### Comparison of elastic constant C33, elastic constant C11 and Poisson's ratio across crystals that contain lanthanum

The table below lists the elastic constant C33, elastic constant C11 and Poisson's ratio of 6 crystals that contain lanthanum, as calculated with PET-OMat-S in UPET.

| crystal | C33 (GPa) | C11 (GPa) | Poisson's ratio |
|---|---|---|---|
| LaVSO2 (P4/mmm) | 242.59 | 242 | 0.3104 |
| La2O3 (P-3m1) | 125.45 | 197 | 0.3559 |
| LaFe5 (P6/mmm) | 167.43 | 134 | 0.2920 |
| La4CdS6O (P6_3mc) | 129.57 | 104 | 0.3178 |
| LaZn2SnAs (P4/nmm) | 87.48 | 72 | 0.4420 |
| LaVZn2 (P4/mmm) | 90.67 | 58 | 0.3265 |

At one end of the range lies LaZn2SnAs, whose Poisson's ratio of 0.4420 is the highest in the table. At the other end lies LaFe5, with 0.2920. A tendency can be seen in the table: where the elastic constant C33 is higher, the Poisson's ratio is usually lower. An exception to this is found in LaVSO2 and LaFe5. The elastic constant C33 of LaVSO2 is higher (242.59 GPa against 167.43 GPa), yet its Poisson's ratio is higher, at 0.3104 compared with 0.2920.